### Results for crystals of space group I-42d: formation energy and lattice thermal conductivity at 300 K

Using the unnamed code at the r2SCAN level, we calculated the formation energy and lattice thermal conductivity at 300 K of 16 crystals of space group I-42d. The results are tabulated below.

```
crystal  formation energy (eV/atom)  lattice thermal conductivity at 300 K (W/(m K))
MgCdO2                        −2.00                                               13
Zn2SeS                        −0.92                                               18
CdZnS2                        −0.91                                               11
Cd2SeS                        −0.79                                                9
AlCuSe2                       −0.75                                                6
AgGaS2                        −0.65                                                1
MgHgTe2                       −0.62                                                1
GaAlAs2                       −0.54                                               39
GaAgSe2                       −0.54                                                1
GaAgTe2                       −0.34                                                2
In2SbAs                       −0.31                                               13
CdSiP2                        −0.29                                               13
In2BiAs                       −0.22                                                5
CdSnAs2                       −0.21                                                9
CdPbAs2                       −0.07                                                9
AlGaBi2                       −0.01                                               20
```

In this table, the lattice thermal conductivity at 300 K and the formation energy show no clear relationship. The formation energy ranges from −2.00 eV/atom for MgCdO2 to −0.01 eV/atom for AlGaBi2.